### Results for point defects in crystals that contain sulfur: distance to the site's neighbours and substitution energy

The table below holds the distance to the site's neighbours and substitution energy of 9 point defects in crystals that contain sulfur. All values were calculated with PBEsol in VASP 6.6.1.

```json
[
  {"crystal": "CdS", "crystal structure": "zinc blende", "defect": "Sb-doped, cell of 32 atoms", "mean distance to neighbours (Å)": 2.7160, "substitution energy (eV)": 2.676},
  {"crystal": "Zn3CdSeS3", "crystal structure": "R3m", "defect": "Bi-doped, cell of 32 atoms", "mean distance to neighbours (Å)": 2.7707, "substitution energy (eV)": 2.437},
  {"crystal": "Zn6TeSe3S2", "crystal structure": "P3m1", "defect": "Sb-doped, cell of 36 atoms", "mean distance to neighbours (Å)": 2.5396, "substitution energy (eV)": 2.338},
  {"crystal": "ZnS", "crystal structure": "P6_3mc", "defect": "Li-doped, cell of 36 atoms", "mean distance to neighbours (Å)": 2.3565, "substitution energy (eV)": 0.523},
  {"crystal": "Pb5Se4S", "crystal structure": "R-3m", "defect": "Sb-doped, cell of 30 atoms", "mean distance to neighbours (Å)": 2.9124, "substitution energy (eV)": 1.153},
  {"crystal": "NbS2", "crystal structure": "–", "defect": "V-doped, sheet, cell of 36 atoms", "mean distance to neighbours (Å)": 2.3764, "substitution energy (eV)": 0.573},
  {"crystal": "ZnHgTeS", "crystal structure": "Pmm2", "defect": "As-doped, cell of 32 atoms", "mean distance to neighbours (Å)": 2.4785, "substitution energy (eV)": 0.789},
  {"crystal": "CdZnS2", "crystal structure": "P3m1", "defect": "Se-doped, cell of 36 atoms", "mean distance to neighbours (Å)": 2.5337, "substitution energy (eV)": 0.159},
  {"crystal": "Cd2SeS", "crystal structure": "R-3m", "defect": "As-doped, cell of 28 atoms", "mean distance to neighbours (Å)": 2.7500, "substitution energy (eV)": 1.809}
]
```

In the table, the largest distance to the site's neighbours belongs to Sb-doped Pb5Se4S (2.9124 Å) and the smallest distance to the site's neighbours to Li-doped ZnS (2.3565 Å). Crystals with a larger distance to the site's neighbours tend to have a higher substitution energy as well. The tendency does not hold for Sb-doped Pb5Se4S and Sb-doped CdS: the distance to the site's neighbours of Sb-doped Pb5Se4S is larger (2.9124 Å against 2.7160 Å), but its substitution energy, 1.153 eV, is lower than that of Sb-doped CdS, 2.676 eV. The 4 crystals that contain selenium have a mean distance to the site's neighbours of 2.7432 Å, the others one of 2.4922 Å.